Computed band gaps of crystals of space group Imm2 that contain phosphorus

We calculated the band gaps of 10 crystals of space group Imm2 that contain phosphorus with TPSS. The calculations were run in VASP 6.6.1, and the results are collected in the table below. Before these calculations, the structures had been relaxed with another method, PBE. Unlike the other columns, the mean atomic mass was not calculated but simply taken from the formula.

```
crystal	mean atomic mass (u)	band gap (eV)
TaNbAsP	94.94	0.000
TaNbP2	83.95	0.000
Ta2AsP	116.95	0.000
GaIn2As2P	80.03	0.000
Nb2AsP	72.93	0.000
Al2In3Sb3P2	82.57	0.319
Al5SbAs3P	51.24	1.192
Al2Ga2InP5	46.31	1.452
Al2InAs2P	58.27	1.530
Al2GaAs2P	50.75	1.583
```

The 5 crystals that contain aluminium have a mean band gap of 1.215 eV. For the others the mean is 0.000 eV. The mean atomic mass and the band gap tend to run in opposite directions here. Where the mean atomic mass is higher, the band gap is mostly smaller. One exception is Al2In3Sb3P2. Its mean atomic mass is higher than that of Nb2AsP (82.57 u against 72.93 u), yet its band gap is larger (0.319 eV against 0.000 eV).